### Calculated distance to the site's neighbours and density of states near the Fermi level of point defects in crystals that contain selenium

For 11 point defects in crystals that contain selenium, the distance to the site's neighbours and density of states near the Fermi level were calculated with PBEsol, using VASP. The values are collected below.

\begin{tabular}{lrrrr}
\hline
crystal & crystal structure & defect & mean distance to neighbours (Å) & DOS within 0.4 eV of the Fermi level (states/eV per atom) \\
\hline
FeSe & NiAs type & 6.25\% As & 2.447 & 1.043 \\
Pd4Se3S5 & R3 & 10\% I & 2.659 & 0.557 \\
Ta4SeS & P4mm & Te-doped, cell of 24 atoms & 2.901 & 0.551 \\
TlCu2Se2 & I4/mmm & 25\% S & 2.312 & 0.479 \\
HfTeSe & – & 25\% Nb, sheet & 2.712 & 0.370 \\
Bi2Se & I4\_1/amd & P-doped, cell of 24 atoms & 2.732 & 0.352 \\
HfSe2 & – & 12.5\% P, sheet & 2.479 & 0.269 \\
Hf3Te2Se2S2 & – & Bi-doped, sheet, cell of 27 atoms & 3.000 & 0.234 \\
Cd2SnTeSe2 & P3m1 & As-doped, cell of 24 atoms & 2.835 & 0.198 \\
PtSe2 & – & 4.17\% P, sheet & 2.329 & 0.119 \\
Mg6SeSO4 & P-3m1 & P-doped, cell of 48 atoms & 2.463 & 0.083 \\
\hline
\end{tabular}

The densities of states near the Fermi level do not follow the distances to the site's neighbours in any clear way in these data. The largest distance to the site's neighbours in the set belongs to Bi-doped Hf3Te2Se2S2 at 3.000 Å, the smallest to TlCu2Se2 with 25% S at 2.312 Å. The 3 crystals that contain tellurium have a mean distance to the site's neighbours of 2.849 Å, the others one of 2.540 Å.